Computed density of states near the Fermi level, mean nearest-neighbour distance and surface energy of films with (11-20) faces

The following table covers 7 films with (11-20) faces and gives their density of states near the Fermi level, mean nearest-neighbour distance and surface energy as calculated with r2SCAN in the unnamed code.

```
crystal,crystal structure,film,DOS within 0.2 eV of the Fermi level (states/eV per atom),mean nearest-neighbour distance (Å),surface energy (J/m²)
ThAl2(11-20),P6/mmm,6.6 Å,0.94,2.797,1.6
Y4InAgHg2(11-20),R-3m,12.9 Å,0.82,3.121,1.0
ZnNiSe2(11-20),R-3m,5.4 Å,0.65,2.433,0.7
MoC(11-20),WC type,7.3 Å,0.42,2.112,3.6
HfB2(11-20),P6/mmm,7.8 Å,0.39,2.004,3.7
InBSbN(11-20),R3m,7.2 Å,0.21,1.833,0.5
NbWSi2C4(11-20),P3m1,6.3 Å,0.18,1.886,2.0
```

ThAl2(11-20) tops the table in density of states near the Fermi level with 0.94 states/eV per atom. NbWSi2C4(11-20) sits at the bottom with 0.18 states/eV per atom. Crystals with a larger mean nearest-neighbour distance mostly have a higher density of states near the Fermi level as well. Y4InAgHg2(11-20) and ThAl2(11-20) go the other way. Y4InAgHg2(11-20) has the larger mean nearest-neighbour distance, 3.121 Å against 2.797 Å, and still its density of states near the Fermi level is lower, 0.82 states/eV per atom against 0.94 states/eV per atom.